Below are the lattice parameter a, density and formation energy of 6 crystals of space group P-43m that contain carbon. All values come from SCAN calculations run in VASP 6.6.1.

```
crystal  a (Å)  density (g/cm³)  formation energy (eV/atom)
SiGe4C3  4.855              5.1                      0.5872
Si4Ge3C  5.245              3.9                      0.2217
Ta4Ge3C  5.496              9.5                      0.6987
Si5C3    4.639              2.9                      0.1311
Si4GeC3  4.654              3.6                      0.1683
Ge5C3    4.881              5.7                      0.6203
```

The lattice parameter a and the formation energy mostly move together here. A crystal with a larger lattice parameter a usually also has a higher formation energy. The trend does not hold for Si4Ge3C and SiGe4C3. The lattice parameter a is 5.245 Å for Si4Ge3C and 4.855 Å for SiGe4C3, while the formation energy is 0.2217 eV/atom for Si4Ge3C, which is lower than the 0.5872 eV/atom of SiGe4C3. Of all the crystals listed, Ta4Ge3C has the largest lattice parameter a at 5.496 Å, while Si5C3 has the smallest at 4.639 Å.